The table lists the lattice parameter a, minimum direct gap and density of 9 crystals with the rock-salt structure, calculated with optB88-vdW in VASP.

```
crystal  a (Å)  minimum direct gap (eV)  density (g/cm³)
PbSe      6.20                     0.44             7.97
PbTe      6.55                     0.84             7.91
TlI       7.01                     2.04             6.39
YN        4.89                     0.64             5.83
SrSe      6.26                     2.79             4.51
CaSe      5.93                     2.98             3.80
MgS       5.21                     3.80             2.65
CaS       5.68                     3.16             2.61
NaCl      5.59                     5.19             2.22
```

There is a tendency for the density to be lower in crystals whose minimum direct gap is larger. The trend is broken by PbTe and YN. With 0.84 eV, PbTe has a larger minimum direct gap than YN with 0.64 eV, but the density of PbTe (7.91 g/cm³) is higher than that of YN (5.83 g/cm³). The largest minimum direct gap in the table is that of NaCl, 5.19 eV, and the smallest is that of PbSe, 0.44 eV.